### Band gap and energy above the bulk of sheets that contain indium

For 7 sheets that contain indium, the band gap and energy above the bulk below were calculated with PBE+D3(BJ) using VASP 6.6.1.

```
crystal             form  band gap (eV)  energy above the bulk (J/m²)
Ga3InSe4    single layer          1.808                          0.30
Ga5InTe5Se      2 layers          0.982                          0.34
InP             4 layers          0.000                          0.86
InSb        single layer          0.000                          0.84
ScInTe3         2 layers          0.000                          0.46
InBr3           2 layers          2.701                          0.19
Ga2In2TeS3  single layer          1.151                          0.26
```

Of these crystals, InP has the highest energy above the bulk, at 0.86 J/m², and InBr3 the lowest energy above the bulk, at 0.19 J/m². Band gap and energy above the bulk tend to run opposite ways: a larger band gap mostly means a lower energy above the bulk. The tendency fails for Ga3InSe4 compared with Ga2In2TeS3: band gap 1.808 eV against 1.151 eV, yet energy above the bulk 0.30 J/m² against 0.26 J/m², so its energy above the bulk is higher despite its larger band gap. The energy above the bulk averages 0.30 J/m² among the 3 crystals that contain gallium and 0.59 J/m² among the others.